Each row of the table below is one of 11 crystals of space group Pm. The columns give the shear modulus, minimum optical phonon frequency, maximum zone-centre phonon frequency without LO shift and bulk modulus, which we calculated with PET-OMat-S in UPET.

<table>
<tr><th>crystal</th><th>shear modulus (GPa)</th><th>min. optical phonon at Γ (cm⁻¹)</th><th>max. phonon at Γ, no LO shift (cm⁻¹)</th><th>bulk modulus (GPa)</th></tr>
<tr><td>Cd3Ni3S4</td><td>14.84</td><td>30.9</td><td>405</td><td>51.48</td></tr>
<tr><td>Mg4TeSe2S</td><td>15.44</td><td>47.4</td><td>312</td><td>43.40</td></tr>
<tr><td>Mn3ZnSe3S</td><td>16.23</td><td>46.1</td><td>270</td><td>52.14</td></tr>
<tr><td>TiAl4CoNi2</td><td>34.96</td><td>87.1</td><td>386</td><td>106.59</td></tr>
<tr><td>Fe4CoPd</td><td>42.97</td><td>57.5</td><td>287</td><td>169.67</td></tr>
<tr><td>VSnN2F2</td><td>49.08</td><td>112.8</td><td>768</td><td>162.70</td></tr>
<tr><td>GaIn5N6</td><td>60.72</td><td>73.4</td><td>586</td><td>124.01</td></tr>
<tr><td>Fe4CoNi</td><td>73.99</td><td>106.0</td><td>298</td><td>171.06</td></tr>
<tr><td>ZrV3Si4</td><td>85.49</td><td>169.1</td><td>457</td><td>158.57</td></tr>
<tr><td>CoPtIr2Si4</td><td>87.14</td><td>83.7</td><td>449</td><td>194.56</td></tr>
<tr><td>Hf3MoSi4</td><td>93.07</td><td>115.4</td><td>410</td><td>160.43</td></tr>
</table>

When we sorted the crystals by minimum optical phonon frequency, the shear modulus mostly rose along with it: where the minimum optical phonon frequency was higher, the shear modulus was usually higher too. The trend did not hold for every pair. VSnN2F2 had the higher minimum optical phonon frequency (112.8 cm⁻¹ against 83.7 cm⁻¹), yet its shear modulus (49.08 GPa) was lower than that of CoPtIr2Si4 (87.14 GPa). Of all the crystals, ZrV3Si4 had the highest minimum optical phonon frequency (169.1 cm⁻¹), while Cd3Ni3S4 had the lowest (30.9 cm⁻¹). Averaged over the 3 crystals that contain sulfur, the minimum optical phonon frequency was 41.5 cm⁻¹. Averaged over the others, it was 100.6 cm⁻¹.